Formation energy, Drude plasma energy, density of states near the Fermi level and product of resistivity and mean free path computed for crystals that contain niobium

The table lists the formation energy, Drude plasma energy, density of states near the Fermi level and product of resistivity and mean free path of 16 crystals that contain niobium, calculated with r2SCAN in the unnamed code.

```
crystal            formation energy (eV/atom)  Drude plasma energy (eV)  DOS within 0.2 eV of the Fermi level (states/eV per atom)  resistivity × mean free path (×10⁻¹⁶ Ω m²)
Ta3Nb2 (I4/mmm)                        0.0061                       8.5                                                      1.425                                        4.37
TiNbMo2 (Heusler)                     -0.0832                       7.8                                                      1.099                                        5.20
TaNbW2 (F-43m)                        -0.0630                       7.9                                                      0.688                                        6.47
NbMo (CsCl type)                      -0.1343                       8.4                                                      0.563                                        6.53
HfNb2CN2 (P-3m1)                      -1.2672                       6.9                                                      0.355                                        8.18
Nb2Mo3 (R-3m)                         -0.1192                       6.9                                                      0.528                                        8.37
ZrNb2CN2 (Imm2)                       -1.2465                       6.6                                                      0.315                                        9.14
ZrTaNbRu3 (P4mm)                      -0.4281                       4.6                                                      0.867                                        9.58
NbMoN2 (Imm2)                         -0.8964                       4.8                                                      0.359                                       10.99
ZrTa2NbSi2 (Fmm2)                     -0.6526                       3.9                                                      0.586                                       13.91
Ta2NbCN2 (P3m1)                       -1.0117                       4.0                                                      0.392                                       14.10
TaNbGe (P3m1)                          0.0195                       4.5                                                      0.439                                       15.51
Hf2NbC2N (P3m1)                       -1.2312                       4.5                                                      0.247                                       15.82
TaNbSi (Fmmm)                         -0.6208                       3.2                                                      0.560                                       19.87
TiNbAlW (P4mm)                        -0.2532                       2.7                                                      0.530                                       23.26
TaNbC (P3m1)                          -0.6784                       3.4                                                      0.246                                       24.02
```

Of all entries, TaNbGe has the highest formation energy (0.0195 eV/atom) and HfNb2CN2 the lowest formation energy (-1.2672 eV/atom). The density of states near the Fermi level and the formation energy tend to rise together: a higher density of states near the Fermi level usually comes with a higher formation energy. ZrTaNbRu3 and TaNbGe go against this tendency. ZrTaNbRu3 has the higher density of states near the Fermi level (0.867 states/eV per atom against 0.439 states/eV per atom), yet its formation energy is lower: -0.4281 eV/atom against 0.0195 eV/atom. Not all of these crystals are necessarily possible to make, and calculations of this kind cannot decide this. Some exist only on paper.